Below are the calculated transverse speed of sound, longitudinal speed of sound and elastic constant C12 of 11 crystals of four elements. All values were obtained with MACE-MPA-0 in MACE.

| crystal | structure | transverse speed of sound (km/s) | longitudinal speed of sound (km/s) | C12 (GPa) |
|---|---|---|---|---|
| Cd4Te2SeS | P3m1 | 1.589 | 3.3 | 30.8 |
| In4BiSbP2 | R3m | 1.596 | 3.4 | 35.1 |
| SnPbBi2O6 | R-3 | 1.927 | 3.7 | 81.3 |
| Mg4Te2SeS | P3m1 | 2.139 | 4.4 | 35.8 |
| AlGa2SbAs2 | P3m1 | 2.391 | 4.4 | 36.0 |
| LaGdSO2 | P3m1 | 2.888 | 5.2 | 75.7 |
| YTiSO2 | P4/mmm | 3.281 | 6.6 | 147.4 |
| Ca2ZrTaO6 | P4/mmm | 3.393 | 6.8 | 166.3 |
| Ba2TiTaO6 | Fm-3m | 3.464 | 6.1 | 99.7 |
| La3Al2FeO9 | P4/mmm | 4.136 | 7.2 | 120.2 |
| MgAl4CuO8 | F-43m | 4.678 | 8.7 | 144.3 |

Where the longitudinal speed of sound is higher, the transverse speed of sound is usually higher as well. YTiSO2 and Ba2TiTaO6 run against this tendency: YTiSO2 has the higher longitudinal speed of sound (6.6 km/s against 6.1 km/s), yet its transverse speed of sound is lower (3.281 km/s against 3.464 km/s). At 4.678 km/s, the transverse speed of sound of MgAl4CuO8 is the highest in the set. That of Cd4Te2SeS, 1.589 km/s, is the lowest. Averaged over the 7 crystals that contain oxygen, the transverse speed of sound is 3.395 km/s, against 1.929 km/s for the rest.